Results for crystals of three elements: effective electron mass, effective hole mass, formation energy and minimum direct gap

This section reports effective electron mass, effective hole mass, formation energy and minimum direct gap of 12 crystals of three elements, computed with PBE in CP2K.

```
crystal	electron mass (mₑ)	hole mass (mₑ)	formation energy (eV/atom)	minimum direct gap (eV)
Zn2In2O5 (P6_3/mmc)	0.13	2.55	-1.39	0.7
AlGa2As3 (Cm)	0.04	0.10	-0.39	0.4
YIn4N5 (I4/m)	0.09	0.57	-0.08	0.6
YTaO4 (I4_1md)	1.02	2.04	-3.22	3.6
LiBiO2 (R-3m)	0.37	1.18	-1.28	1.4
NaLi2F3 (Immm)	0.69	2.37	-2.82	7.2
Sc5Ga2N7 (R-3m)	0.39	0.62	-1.42	1.4
Li4AgI5 (R-3m)	0.61	0.88	-1.14	2.9
InPO4 (Cmmm)	0.20	1.59	-1.40	0.5
Ga4GeO8 (C2/m)	0.24	3.20	-1.73	1.8
Al3BiO6 (R3)	0.61	1.83	-2.33	2.6
CrBi2O6 (I-42m)	1.09	2.76	-1.32	2.4
```

There is a tendency for the minimum direct gap to be larger in crystals whose effective electron mass is larger, with some exceptions. A counterexample is CrBi2O6 against NaLi2F3: its effective electron mass is larger (1.09 mₑ against 0.69 mₑ), but its minimum direct gap of 2.4 eV is smaller than the 7.2 eV of NaLi2F3. The minimum direct gap ranges from 0.4 eV for AlGa2As3 to 7.2 eV for NaLi2F3. The 3 crystals that contain lithium have a mean minimum direct gap of 3.8 eV. For the others the mean is 1.6 eV.